Here we compare 10 crystals of space group P1 that contain nitrogen in terms of their mean nearest-neighbour distance and lattice parameter c. The values were computed with PBE, using SIESTA. Only the mean atomic mass is not a calculated quantity here. It is determined by the chemical formula.

```
crystal	mean nearest-neighbour distance (Å)	c (Å)	mean atomic mass (u)
AlIn5SbAs3PN	2.41	7.31	82.7
AlIn5SbAs3N2	2.33	7.13	81.3
Mg4Hf2SiSnN8	1.99	6.92	44.6
MgSi2Ge2Sn3N8	1.92	7.44	43.4
Zn4SiGe2SnN8	1.91	6.56	41.6
Mg4Zr2SiSnN8	1.99	6.93	33.7
Mg3Si2Ge2SnN8	1.90	6.72	31.6
Mg4SiGe2SnN8	1.92	6.77	31.3
Mg3CdSi2Ge2N8	1.89	6.70	31.2
Mg3ZnSi2Ge2N8	1.87	6.59	28.2
```

Of the crystals in the table, MgSi2Ge2Sn3N8 has the largest lattice parameter c, at 7.44 Å, and Zn4SiGe2SnN8 the smallest, at 6.56 Å. Crystals with a larger mean nearest-neighbour distance mostly show a larger lattice parameter c too, even if a few do not follow this pattern. A counterexample is provided by AlIn5SbAs3N2 and MgSi2Ge2Sn3N8. With a mean nearest-neighbour distance of 2.33 Å, AlIn5SbAs3N2 lies above MgSi2Ge2Sn3N8 at 1.92 Å, but its lattice parameter c, at 7.13 Å, is smaller than the 7.44 Å found for MgSi2Ge2Sn3N8.